### Computed density of states near the Fermi level, distance to the site's neighbours and change in volume per atom of lead-doped crystals

We consider 9 lead-doped crystals. Their density of states near the Fermi level, distance to the site's neighbours and change in volume per atom were computed in VASP at the r2SCAN level and are listed below.

```
crystal     crystal structure                      defect  DOS within 0.4 eV of the Fermi level (states/eV per atom)  mean distance to neighbours (Å)  change in volume (%)
Al4Ni3Pt                 Cmmm  Pb-doped, cell of 32 atoms                                                      0.335                           2.8422                  3.25
NbAlWC                 P6_3mc  Pb-doped, cell of 32 atoms                                                      0.471                           2.9832                  1.85
Mo3Sn                   Pm-3n  Pb-doped, cell of 32 atoms                                                      0.561                           2.8790                  0.43
GaMo3                   Pm-3n  Pb-doped, cell of 32 atoms                                                      0.451                           2.8508                  1.73
Ti5C2N3                  C2/m  Pb-doped, cell of 30 atoms                                                      0.352                           2.2839                  3.58
Sc6FeSb2                P-62m  Pb-doped, cell of 27 atoms                                                      0.878                           3.0620                  0.51
Ga2InBi2Sb               P3m1  Pb-doped, cell of 24 atoms                                                      0.142                           3.0077                  3.16
HfTiN2                   Cmmm  Pb-doped, cell of 24 atoms                                                      0.362                           2.4207                  5.91
LaIn5Rh                P4/mmm  Pb-doped, cell of 28 atoms                                                      0.401                           3.3701                  0.79
```

At the top of the range lies Pb-doped Sc6FeSb2, with a density of states near the Fermi level of 0.878 states/eV per atom. At the bottom lies Pb-doped Ga2InBi2Sb, with 0.142 states/eV per atom. The change in volume per atom and the density of states near the Fermi level tend to move in opposite directions. Where the change in volume per atom is larger, the density of states near the Fermi level is mostly lower. Not every pair follows this. Pb-doped HfTiN2 has a change in volume per atom of 5.91 %, and Pb-doped Ga2InBi2Sb one of 3.16 %. The density of states near the Fermi level of Pb-doped HfTiN2 is higher, however, at 0.362 states/eV per atom compared with 0.142 states/eV per atom.